## The formation energy, lattice parameter a and density of crystals of space group P6/mmm that contain ruthenium

Listed below are 10 crystals of space group P6/mmm that contain ruthenium together with their formation energy, lattice parameter a and density, as calculated in Quantum ESPRESSO 7.5 at the PBEsol level. Bear in mind that the mean atomic mass is a property of the formula alone and not an output of the calculations.

| crystal | mean atomic mass (u) | formation energy (eV/atom) | a (Å) | density (g/cm³) |
|---|---|---|---|---|
| YRu3Pb2 | 134 | 0.304 | 5.7054 | 11.21 |
| La2Pt3Ru3B4 | 101 | −0.517 | 5.6929 | 12.17 |
| LaRu3As2 | 99 | −0.487 | 5.6548 | 9.56 |
| YRu3Sn2 | 105 | −0.108 | 5.6442 | 9.18 |
| LaRu3SiGe | 90 | −0.543 | 5.6098 | 8.98 |
| LaRu3Si2 | 83 | −0.645 | 5.6093 | 8.45 |
| YIn2Ru3 | 104 | 0.102 | 5.4819 | 9.18 |
| YRu3Si2 | 75 | −0.673 | 5.4803 | 7.90 |
| YAl2Ru3 | 74 | −0.333 | 5.3885 | 7.46 |
| BaRu2 | 113 | 0.520 | 4.0738 | 7.54 |

There is a tendency, rather than a strict rule, for a higher density to accompany a larger lattice parameter a. Compare YIn2Ru3 with LaRu3SiGe. The density is 9.18 g/cm³ for YIn2Ru3 and 8.98 g/cm³ for LaRu3SiGe, so YIn2Ru3 has the higher density, but its lattice parameter a is smaller: 5.4819 Å against 5.6098 Å. The lattice parameter a ranges from 4.0738 Å for BaRu2 up to 5.7054 Å for YRu3Pb2.